## Computed defect formation energy, maximum atomic spin moment, outward shift of the neighbours and maximum gap near the Fermi level for silicon vacancies

Calculations with PBEsol in VASP 6.6.1 provided the defect formation energy, maximum atomic spin moment, outward shift of the neighbours and maximum gap near the Fermi level of the 6 silicon vacancies listed here.

| crystal | crystal structure | defect | defect formation energy (eV) | max. spin moment of an atom (μB) | mean outward shift of neighbours (Å) | max. gap near the Fermi level (eV) |
|---|---|---|---|---|---|---|
| ZrHfSi2O8 | I-4m2 | Si vacancy (site 1 of 2), cell of 35 atoms | 15.2 | 0.71 | 0.048 | 3.763 |
| SiO2 | P1 | Si vacancy (site 3 of 4), cell of 23 atoms | 14.4 | 0.61 | −0.093 | 3.514 |
| SrSiN2 | P2_1/c | Si vacancy, cell of 31 atoms | 10.1 | 0.51 | 0.249 | 2.366 |
| SnSiO4 | Cmmm | Si vacancy, +2% biaxial strain in the (001) plane, cell of 23 atoms | 13.5 | 0.49 | 0.221 | 1.979 |
| LaNbSi2O8 | I-4m2 | Si vacancy (site 1 of 2), cell of 35 atoms | 11.6 | 0.47 | 0.405 | 2.030 |
| Si5SnC6 | P3m1 | Si vacancy (site 3 of 5), cell of 47 atoms | 6.9 | 0.08 | 0.251 | 0.541 |

Crystals with a larger maximum atomic spin moment mostly have a smaller outward shift of the neighbours. The Si vacancy in ZrHfSi2O8 and the Si vacancy in SiO2 run against this tendency. The maximum atomic spin moment is 0.71 μB for the Si vacancy in ZrHfSi2O8 and 0.61 μB for the Si vacancy in SiO2, but the outward shift of the neighbours of the Si vacancy in ZrHfSi2O8, 0.048 Å, is larger than that of the Si vacancy in SiO2, −0.093 Å. The Si vacancy in LaNbSi2O8 shows the largest outward shift of the neighbours in the table, 0.405 Å, while the Si vacancy in SiO2 shows the smallest, −0.093 Å.